**Calculated Young's modulus and Fermi velocity of crystals that contain palladium**

The Young's modulus and Fermi velocity of 8 crystals that contain palladium were calculated with PBEsol in CP2K and are listed below.

```
crystal,Young's modulus (GPa),mean Fermi velocity (×10⁵ m/s)
PdPt (P4/mmm),208,3.438
CuPd2Sn (P4/mmm),139,6.822
AlPd3 (Cu3Au type),177,3.531
LiPd2Si (Heusler),123,7.443
LiPd2Ge (Heusler),70,6.915
LiPd2Sn (Heusler),52,8.330
PdSn2 (fluorite),59,9.342
LiCdPdSn (F-43m),71,10.333
```

In most cases, the crystal with the higher Fermi velocity has the lower Young's modulus. An exception: the Fermi velocity of LiCdPdSn is higher than that of LiPd2Sn (10.333 ×10⁵ m/s against 8.330 ×10⁵ m/s), but its Young's modulus is higher (71 GPa against 52 GPa). The 4 crystals that contain lithium have a mean Young's modulus of 79 GPa, the others one of 146 GPa. Down the group, the Young's modulus falls throughout: LiPd2Si 123 GPa, LiPd2Ge 70 GPa, LiPd2Sn 52 GPa. CuPd2Sn and LiPd2Ge: Fermi velocity 6.822 ×10⁵ m/s and 6.915 ×10⁵ m/s, Young's modulus 139 GPa and 70 GPa. Almost equal in the one, clearly apart in the other.